In the table, 6 crystals of space group P31m that contain carbon are given with their formation energy and lattice parameter a, which were obtained from PET-OMAD-S+D3(BJ) calculations in UPET 0.3.1.

| crystal | formation energy (eV/atom) | a (Å) |
|---|---|---|
| Si5GeC6 | -0.196 | 5.338 |
| Si5SnC6 | -0.107 | 5.429 |
| Si5PbC6 | 0.045 | 5.465 |
| ZrSi5C6 | -0.195 | 5.491 |
| Ge5SnC6 | 0.417 | 5.640 |
| GeSn5C6 | 0.657 | 6.023 |

- Of all crystals in the table, Si5GeC6 has the smallest lattice parameter a (5.338 Å) and GeSn5C6 the largest (6.023 Å).
- In general, the formation energy is higher where the lattice parameter a is larger.
- An exception is found for ZrSi5C6 and Si5SnC6: the lattice parameter a of ZrSi5C6 is larger (5.491 Å against 5.429 Å), yet its formation energy is lower (-0.195 eV/atom against -0.107 eV/atom).
- When one element is replaced by the next one down its group, the lattice parameter a rises at each step: Si5GeC6 5.338 Å, Si5SnC6 5.429 Å, Si5PbC6 5.465 Å.